A table of refractive index at 193 nm and mean nearest-neighbour distance for crystals that contain sulfur

In this example we computed the refractive index at 193 nm and mean nearest-neighbour distance of 12 crystals that contain sulfur. Every calculation used HSE06 and was run in VASP.

| crystal | structure | refractive index at 193 nm | mean nearest-neighbour distance (Å) |
|---|---|---|---|
| Be8S7O | Imm2 | 3.15 | 1.95 |
| Al2TeS2 | I4_1md | 2.76 | 2.34 |
| AlGaTeS2 | Pmm2 | 2.72 | 2.34 |
| In2S3 | Cc | 2.60 | 2.45 |
| CuBS2 | I-42d | 2.57 | 2.03 |
| AlGa2Ag3S6 | P31c | 2.55 | 2.42 |
| AlGaTeSeS | Cc | 2.52 | 2.38 |
| ZnCu2GeS4 | I-42m | 2.50 | 2.27 |
| Mg2InAgS4 | I-42m | 2.40 | 2.47 |
| Ga2TeSeS | Cc | 2.40 | 2.39 |
| ScInAg2S4 | P2/m | 2.30 | 2.42 |
| Be4SO3 | Imma | 2.15 | 1.69 |

Sorting the crystals by refractive index at 193 nm did not put the mean nearest-neighbour distance in any clear order. Of all the crystals, Be8S7O had the highest refractive index at 193 nm (3.15), while Be4SO3 had the lowest (2.15).

Calculations like these did not tell us whether all of these crystals can actually be made. Some of them exist only on paper.